For this part of the report, 11 crystals of space group P3m1 were calculated with MACE-MPA-0 in MACE, and their mean nearest-neighbour distance, formation energy and maximum zone-centre phonon frequency without LO shift are given in the table. It should be kept in mind that calculations of this kind cannot tell whether every one of these crystals can be made. Some have only been proposed on paper.

\begin{tabular}{lrrr}
\hline
crystal & mean nearest-neighbour distance (Å) & formation energy (eV/atom) & max. phonon at Γ, no LO shift (cm⁻¹) \\
\hline
CoPtMo2 & 2.6246 & 0.07 & 188.04 \\
FeCo2Ni & 2.4880 & 0.03 & 242.94 \\
In3Ag2Au9Pd & 2.7756 & -0.04 & 155.88 \\
InAgAu3 & 2.7888 & -0.07 & 138.30 \\
MnCd3As2I2 & 2.6461 & -0.23 & 252.89 \\
In6AsP5 & 2.5917 & -0.23 & 325.43 \\
Ni2Pt2IrSi4 & 2.3721 & -0.33 & 378.38 \\
YAlAs2 & 2.5451 & -0.63 & 317.44 \\
Zr3Ti3C4 & 2.1855 & -0.67 & 583.84 \\
Sc2Al3BN6 & 1.8465 & -1.22 & 1002.25 \\
YScAlN3 & 2.2174 & -1.50 & 649.31 \\
\hline
\end{tabular}

I found that a higher formation energy usually went together with a lower maximum zone-centre phonon frequency without LO shift. CoPtMo2 and InAgAu3 went against this. With 0.07 eV/atom, CoPtMo2 had a higher formation energy than InAgAu3, which had −0.07 eV/atom. Even so, the maximum zone-centre phonon frequency without LO shift of CoPtMo2, 188.04 cm⁻¹, was higher than that of InAgAu3, 138.30 cm⁻¹. For the 3 crystals that contain aluminium, the mean formation energy came to −1.12 eV/atom, compared with −0.18 eV/atom for all the others. The highest formation energy in the table was found for CoPtMo2, at 0.07 eV/atom, while the lowest formation energy was that of YScAlN3, at −1.50 eV/atom.